## Calculated surface energy and mean nearest-neighbour distance for films that contain gadolinium

Listed are 9 films that contain gadolinium with their surface energy and mean nearest-neighbour distance, all calculated with SevenNet-0 as implemented in SevenNet 0.13.0.

| crystal | crystal structure | film | surface energy (J/m²) | mean nearest-neighbour distance (Å) |
|---|---|---|---|---|
| KGdS2(11-20) | R-3m | 8.1 Å | 0.64 | 2.79 |
| GdN(001) | rock salt | 9.8 Å | 0.71 | 2.36 |
| Gd2O3(0001) | P-3m1 | 5.8 Å | 0.77 | 2.32 |
| NaGdSeS(11-20) | R3m | 6.1 Å | 0.79 | 2.75 |
| GdYN2(110) | P4/mmm | 9.8 Å | 0.80 | 2.37 |
| GdPd2P2(100) | I4/mmm | 6.2 Å | 0.83 | 2.48 |
| Gd2SeO2(10-11) | P-3m1 | 9.0 Å | 1.16 | 2.35 |
| GdGaO3(001) | C2/m | 17.3 Å | 1.63 | 1.97 |
| GdB12(001) | Fm-3m | 11.2 Å | 2.52 | 1.75 |

- A larger mean nearest-neighbour distance generally goes with a lower surface energy across these crystals.
- Compare GdPd2P2(100) with Gd2O3(0001): the mean nearest-neighbour distance is 2.48 Å against 2.32 Å, while the surface energy is 0.83 J/m² against 0.77 J/m², so the surface energy of GdPd2P2(100) is higher despite its larger mean nearest-neighbour distance.
- The surface energy of GdB12(001), 2.52 J/m², is the highest surface energy listed, while that of KGdS2(11-20), 0.64 J/m², is the lowest surface energy.